We compute the band gap, effective hole mass, effective electron mass and density of 8 crystals that contain chlorine with PBE, using VASP 6.6.1, and collect the results in the table. Whether all of these crystals can be made lies beyond what such calculations show, and some are known only on paper.

```json
[
  {"crystal": "CsKTeCl6", "structure": "F-43m", "band gap (eV)": 2.683, "hole mass (mₑ)": 2.463, "electron mass (mₑ)": 0.7, "density (g/cm³)": 2.8},
  {"crystal": "Na2LiBr2Cl", "structure": "P3m1", "band gap (eV)": 4.288, "hole mass (mₑ)": 1.101, "electron mass (mₑ)": 0.4, "density (g/cm³)": 2.9},
  {"crystal": "Rb2SnPbCl6", "structure": "P4/mmm", "band gap (eV)": 1.421, "hole mass (mₑ)": 0.154, "electron mass (mₑ)": 0.2, "density (g/cm³)": 3.3},
  {"crystal": "CsLiPb2Cl6", "structure": "P4/mmm", "band gap (eV)": 2.262, "hole mass (mₑ)": 0.240, "electron mass (mₑ)": 0.3, "density (g/cm³)": 3.4},
  {"crystal": "GePbCl4", "structure": "Pmn2_1", "band gap (eV)": 2.816, "hole mass (mₑ)": 2.224, "electron mass (mₑ)": 0.7, "density (g/cm³)": 3.6},
  {"crystal": "Cs2GePbCl6", "structure": "P4/mmm", "band gap (eV)": 1.397, "hole mass (mₑ)": 0.174, "electron mass (mₑ)": 0.3, "density (g/cm³)": 3.7},
  {"crystal": "CsGeI2Cl", "structure": "Pmmm", "band gap (eV)": 1.831, "hole mass (mₑ)": 0.407, "electron mass (mₑ)": 0.8, "density (g/cm³)": 4.2},
  {"crystal": "Cs2Pb2I3Cl3", "structure": "P-4m2", "band gap (eV)": 1.887, "hole mass (mₑ)": 0.264, "electron mass (mₑ)": 0.5, "density (g/cm³)": 4.3}
]
```

A larger effective electron mass tends to go with a larger effective hole mass in this set. CsGeI2Cl and CsKTeCl6 run against this tendency: CsGeI2Cl has the larger effective electron mass of the two (0.8 mₑ against 0.7 mₑ), yet its effective hole mass, 0.407 mₑ, is smaller than that of CsKTeCl6, 2.463 mₑ. The effective electron mass ranges from 0.2 mₑ for Rb2SnPbCl6 to 0.8 mₑ for CsGeI2Cl.